Calculated values of effective hole mass and minimum direct gap for 15 crystals of three elements are collected in the table. All calculations used mBJ and were run in VASP. The crystal structures had been relaxed beforehand with PBE.

| crystal | hole mass (mₑ) | minimum direct gap (eV) |
|---|---|---|
| Al3SbAs2 (P3m1) | 0.286 | 1.31 |
| Ga6P5N (C222) | 0.327 | 1.69 |
| Al2AsP (R3m) | 0.344 | 2.85 |
| Sc7InN8 (P2/m) | 0.567 | 1.37 |
| Al5GaN6 (P31m) | 0.788 | 4.77 |
| ScInN2 (C2/m) | 0.803 | 2.97 |
| LiNbS3 (R3c) | 0.872 | 1.23 |
| Al7GaN8 (P3m1) | 0.875 | 4.38 |
| YNbO4 (P-4m2) | 1.570 | 2.85 |
| Y3Si6N11 (P4bm) | 1.711 | 4.19 |
| LuNbO4 (P-4m2) | 1.931 | 2.91 |
| Hf3Si3N8 (R3) | 2.041 | 3.86 |
| ZrHfO4 (Cmmm) | 2.250 | 4.63 |
| YGaO3 (C2/m) | 2.977 | 4.97 |
| SnSiO4 (P6_3) | 4.133 | 5.25 |

Crystals with a larger effective hole mass tend to have a larger minimum direct gap as well. LuNbO4 is an exception: its effective hole mass is larger than that of Al5GaN6 (1.931 mₑ against 0.788 mₑ), yet its minimum direct gap is smaller (2.91 eV against 4.77 eV). The minimum direct gap ranges from 1.23 eV for LiNbS3 to 5.25 eV for SnSiO4. Averaged over the 3 crystals that contain silicon, the minimum direct gap is 4.43 eV, against 2.99 eV for the rest.